Crystals that contain selenium: band gap and volume per atom

The 7 crystals that contain selenium in the table below were treated with PBEsol+D3(BJ) in SIESTA 5.4.2, and their calculated band gap and volume per atom are listed.

```
crystal             band gap (eV)  volume per atom (Å³)
Cd2SeS (P-6m2)               0.29                  20.8
Zn2SeS (R3m)                 1.68                  20.8
AlCdAsSe (R3m)               1.32                  24.7
Mg3BeHg3Se7 (R3m)            0.27                  25.6
PbSe (zinc blende)           0.62                  39.1
Cd4Te3Se (Cm)                0.59                  32.0
MgSe (P6_3mc)                2.76                  25.9
```

For the crystals in the table, the band gap and the volume per atom appear to be unrelated.